Using GPAW, PW91 calculations were carried out for 10 crystals of four elements. The table holds their calculated effective electron mass, minimum direct gap and effective hole mass. The geometries came from an earlier relaxation with PBEsol.

| crystal | electron mass (mₑ) | minimum direct gap (eV) | hole mass (mₑ) |
|---|---|---|---|
| MgTeH2O5 (C2/c) | 0.53 | 2.5 | 2.8 |
| SnPbB2O6 (R-3) | 0.52 | 3.9 | 1.9 |
| AlGaIn2O6 (P-6m2) | 0.24 | 2.2 | 1.8 |
| Si2GeSnO8 (Pmmm) | 0.31 | 2.2 | 1.5 |
| SrCaTi2O6 (P4mm) | 0.61 | 2.5 | 1.4 |
| SrLaInO4 (I4mm) | 0.77 | 3.7 | 0.7 |
| Mg3PbTe2Se2 (Cm) | 0.26 | 2.1 | 0.7 |
| Cd3PbTe2Se2 (Cm) | 0.23 | 1.3 | 0.5 |
| Mg3Zn5SeS7 (P3m1) | 0.20 | 1.8 | 0.5 |
| AlGaInAs3 (Imm2) | 0.04 | 0.5 | 0.1 |

Where the effective hole mass was larger, the minimum direct gap was usually larger too. AlGaIn2O6 and SrLaInO4 went against this tendency. AlGaIn2O6 had the larger effective hole mass (1.8 mₑ against 0.7 mₑ), yet its minimum direct gap (2.2 eV) was smaller than that of SrLaInO4 (3.7 eV). For the 6 entries that contain oxygen, the mean effective hole mass came to 1.7 mₑ. For the others it came to 0.5 mₑ. Across the table, the effective hole mass ranged from 0.1 mₑ for AlGaInAs3 to 2.8 mₑ for MgTeH2O5.